Crystals of space group P6/mmm and their elastic constant C33, elastic constant C44 and volume per atom

The elastic constant C33, elastic constant C44 and volume per atom given here for 14 crystals of space group P6/mmm are calculated values, obtained with SevenNet-l3i5 in SevenNet. No calculation is involved in the mean atomic mass, which is given by the formula of each crystal.

<table>
<tr><th>crystal</th><th>C33 (GPa)</th><th>C44 (GPa)</th><th>mean atomic mass (u)</th><th>volume per atom (Å³)</th></tr>
<tr><td>MoO3</td><td>462</td><td>44.79</td><td>36</td><td>15.54</td></tr>
<tr><td>NbMoB4</td><td>410</td><td>67.40</td><td>39</td><td>9.10</td></tr>
<tr><td>TiCo6Si6</td><td>511</td><td>80.81</td><td>44</td><td>11.77</td></tr>
<tr><td>YCo3NiB</td><td>274</td><td>57.54</td><td>56</td><td>12.38</td></tr>
<tr><td>MgGa6Co6</td><td>290</td><td>42.48</td><td>61</td><td>13.31</td></tr>
<tr><td>LaZn3Si2</td><td>127</td><td>22.54</td><td>65</td><td>18.47</td></tr>
<tr><td>ZrRu3B2</td><td>396</td><td>100.23</td><td>69</td><td>12.81</td></tr>
<tr><td>SrHfCu10</td><td>180</td><td>35.63</td><td>75</td><td>14.83</td></tr>
<tr><td>AgRu3Si2</td><td>246</td><td>73.20</td><td>78</td><td>15.86</td></tr>
<tr><td>Ni3Sn2Sb</td><td>165</td><td>26.84</td><td>89</td><td>17.91</td></tr>
<tr><td>FePdSn2</td><td>128</td><td>20.51</td><td>100</td><td>19.88</td></tr>
<tr><td>Ni3AuSn2</td><td>210</td><td>32.53</td><td>102</td><td>17.24</td></tr>
<tr><td>ZrIr3B2</td><td>312</td><td>108.39</td><td>115</td><td>13.21</td></tr>
<tr><td>LaRu3Pb2</td><td>185</td><td>34.49</td><td>143</td><td>21.51</td></tr>
</table>

In most cases, the elastic constant C33 is higher where the elastic constant C44 is higher. One departure is seen for AgRu3Si2, whose elastic constant C44 of 73.20 GPa is higher than the 44.79 GPa of MoO3, while its elastic constant C33 of 246 GPa is lower than the 462 GPa of MoO3.

The 3 crystals that contain tin have a mean elastic constant C33 of 168 GPa, against 308 GPa for the remaining ones. The elastic constant C33 ranges from 127 GPa for LaZn3Si2 to 511 GPa for TiCo6Si6.